## Crystals that contain tellurium: Young's modulus, formation energy and Debye temperature

We calculated the Young's modulus, formation energy and Debye temperature of 13 crystals that contain tellurium with PBEsol, using CP2K. The results are collected in the table.

| crystal | Young's modulus (GPa) | formation energy (eV/atom) | elastic Debye temperature (K) |
|---|---|---|---|
| AlGaAg2Te4 (I-4) | 46 | -0.2445 | 187.72 |
| GeSnTeSe (P4/mmm) | 82 | -0.2046 | 257.14 |
| Ge4TeSe3 (R3m) | 71 | -0.2394 | 258.05 |
| GePbTeS (R3m) | 62 | -0.3260 | 211.41 |
| Ge6Te2Se3S (C2/m) | 106 | -0.2231 | 319.82 |
| Ge7Te6Se (R3) | 70 | -0.2059 | 240.91 |
| Hg4TeSe2S (P3m1) | 35 | -0.1574 | 139.18 |
| GePbTeSe (P4/mmm) | 79 | -0.2034 | 230.08 |
| CdTe2 (Pa-3) | 40 | -0.1604 | 158.88 |
| Ge4Te3Se (R3m) | 71 | -0.1644 | 244.85 |
| LiZnPTe4 (I-4) | 28 | -0.2465 | 158.81 |
| Ba2CuTeSe6 (I4/m) | 38 | -0.8382 | 174.98 |
| PtGeTeSe (P4/mmm) | 114 | -0.1137 | 260.66 |

At the top of the range for Young's modulus was PtGeTeSe with 114 GPa. At the bottom was LiZnPTe4 with 28 GPa. There was a general trend in the table for the Young's modulus to be higher when the Debye temperature was higher. The trend did not hold for Ge4TeSe3 and GePbTeSe: Ge4TeSe3 had the higher Debye temperature (258.05 K, against 230.08 K for GePbTeSe), but its Young's modulus, 71 GPa, was lower than that of GePbTeSe, 79 GPa. For the 8 crystals that contain germanium, the mean Young's modulus came to 82 GPa, compared with 37 GPa for the others.